Calculated formation energy and mean nearest-neighbour distance: crystals that contain iridium

The table lists formation energy and mean nearest-neighbour distance for 14 crystals that contain iridium. All values were calculated with SevenNet-l3i5 in SevenNet.

```
crystal        structure  formation energy (eV/atom)  mean nearest-neighbour distance (Å)
TiCoIr              Imma                     -0.4700                               2.5381
SrIrPb2O6          Fm-3m                     -1.1743                               2.1898
CoNi2IrSi8          P2/m                     -0.4337                               2.3321
PdIr3Si2Ge2           Pm                     -0.5302                               2.4663
Al2Co3Ir3          P-6m2                     -0.2973                               2.5787
NbIr              P4/mmm                     -0.4898                               2.8214
CoNiPt2Ir4Si8         Cm                     -0.6453                               2.3685
Fe6Ni3Ir2Ru         Cmmm                     -0.0455                               2.4768
HfCoIrSi2           Cmme                     -0.8412                               2.4066
Mn6PdIr            P-6m2                     -0.0837                               2.4580
K4IrRuO6              C2                     -1.0919                               2.2340
AlNiRhIr             R3m                     -0.3262                               2.4935
RhIr3             I4/mmm                     -0.0252                               2.7334
Fe2IrSn            F-43m                     -0.0477                               2.6657
```

Crystals with a higher formation energy mostly have a larger mean nearest-neighbour distance as well. The rule has exceptions. The tendency fails for Fe6Ni3Ir2Ru and NbIr. The formation energy is -0.0455 eV/atom for Fe6Ni3Ir2Ru and -0.4898 eV/atom for NbIr. The mean nearest-neighbour distance is 2.4768 Å for Fe6Ni3Ir2Ru and 2.8214 Å for NbIr, so that of Fe6Ni3Ir2Ru is smaller. The formation energy is highest for RhIr3 (-0.0252 eV/atom). It is lowest for SrIrPb2O6 (-1.1743 eV/atom).